We calculated the distance to the site's neighbours, density of states near the Fermi level and change in volume per atom of 9 germanium-doped crystals. The method was HISS, and the program was the unnamed code.

```
crystal   crystal structure                      defect  mean distance to neighbours (Å)  DOS within 0.4 eV of the Fermi level (states/eV per atom)  change in volume (%)
Ti10Ga6C              P-31m  Ge-doped, cell of 51 atoms                            2.812                                                        0.6                -0.169
TiAl2              I4_1/amd  Ge-doped, cell of 24 atoms                            2.816                                                        0.3                -0.482
Nb3Sn                 Pm-3n  Ge-doped, cell of 32 atoms                            2.857                                                        0.9                -1.029
InTe              rock salt  Ge-doped, cell of 32 atoms                            3.028                                                        0.4                -0.622
AlCo              CsCl type  Ge-doped, cell of 32 atoms                            2.400                                                        0.3                 0.060
YC2                  I4/mmm  Ge-doped, cell of 24 atoms                            1.791                                                        0.2                 3.545
YSi2               I4_1/amd  Ge-doped, cell of 30 atoms                            2.442                                                        0.3                 0.760
Co3Si              P6_3/mmc  Ge-doped, cell of 24 atoms                            2.430                                                        0.5                 1.004
AlGa8Ni6                R-3  Ge-doped, cell of 30 atoms                            2.375                                                        0.2                -0.124
```

The table shows a trend. When the distance to the site's neighbours is larger, the change in volume per atom is mostly smaller. Among the departures from this tendency is Ge-doped YSi2. Its distance to the site's neighbours of 2.442 Å exceeds the 2.375 Å of Ge-doped AlGa8Ni6, whereas its change in volume per atom (0.760 %) is larger than the -0.124 % found for Ge-doped AlGa8Ni6. The change in volume per atom is largest for Ge-doped YC2 (3.545 %) and smallest for Ge-doped Nb3Sn (-1.029 %).